We calculated the maximum gap near the Fermi level and maximum atomic spin moment of 12 point defects in crystals that contain gallium with HSE06@PBE, using GPAW, and the results are given below. Structural relaxation had been done separately, with PBE.

```
crystal   crystal structure                                                                      defect  max. gap near the Fermi level (eV)  max. spin moment of an atom (μB)
CsGaS2                 C2/c                                                Ga vacancy, cell of 31 atoms                                 2.8                              0.20
GaAlN2                 P3m1                                                Ga vacancy, cell of 35 atoms                                 1.9                              0.23
Al2GaBN4               Aem2                                            N interstitial, cell of 33 atoms                                 2.6                              0.25
GaInS3                   Cm                                                                      25% Cd                                 1.1                              0.30
AlGa2N3                P3m1                                           Ga interstitial, cell of 37 atoms                                 1.1                              0.17
GaInAsP                  Cm                                            P interstitial, cell of 37 atoms                                 0.7                              0.13
GaS                       –                                   S-on-Ga antisite, sheet, cell of 36 atoms                                 1.7                              0.26
GaN                wurtzite  N interstitial, +3.6% biaxial strain in the (0001) plane, cell of 37 atoms                                 1.5                              0.21
Ga3AlN4               P-43m                                                Al vacancy, cell of 31 atoms                                 1.5                              0.23
AlGaO3                  R32                                                                     16.7% N                                 2.1                              0.27
Al5GaN6                P31m                                                                     5.56% C                                 3.0                              0.17
BaLaGaO4         P2_12_12_1                                                  Cd-doped, cell of 28 atoms                                 3.8                              0.16
```

The maximum atomic spin moment and the maximum gap near the Fermi level did not appear to be related in any clear way here. For maximum atomic spin moment, the extremes were GaInS3 with 25% Cd at 0.30 μB and the P interstitial in GaInAsP at 0.13 μB. The mean maximum atomic spin moment was 0.25 μB for the 3 crystals that contain sulfur, against 0.20 μB for the rest.